This table holds band gaps for 9 crystals that contain sodium. The calculations used r2SCAN+rVV10 as implemented in VASP. Before the calculations, the structures were relaxed with r2SCAN. The mean atomic mass is not a calculated result. It follows from the formula.

| crystal | mean atomic mass (u) | band gap (eV) |
|---|---|---|
| Ba2Na2CS (P-6m2) | 60.79 | 0.517 |
| NaMgSb (P4/nmm) | 56.35 | 1.457 |
| Rb2NaTi2AgO6 (C2) | 41.13 | 2.781 |
| Na3SbO4 (P-43n) | 31.84 | 2.931 |
| NaZnF3 (Pnma) | 29.07 | 4.548 |
| NaV2O5 (Pmmn) | 25.61 | 0.527 |
| NaO (P-62m) | 19.49 | 2.420 |
| NaO (P6_3/mmc) | 19.49 | 0.000 |
| NaN3 (P4/mmm) | 16.25 | 3.039 |

NaZnF3 has the largest band gap, at 4.548 eV. NaO (P6_3/mmc) has the smallest band gap, at 0.000 eV. Sorted by band gap, the crystals show no clear pattern in mean atomic mass.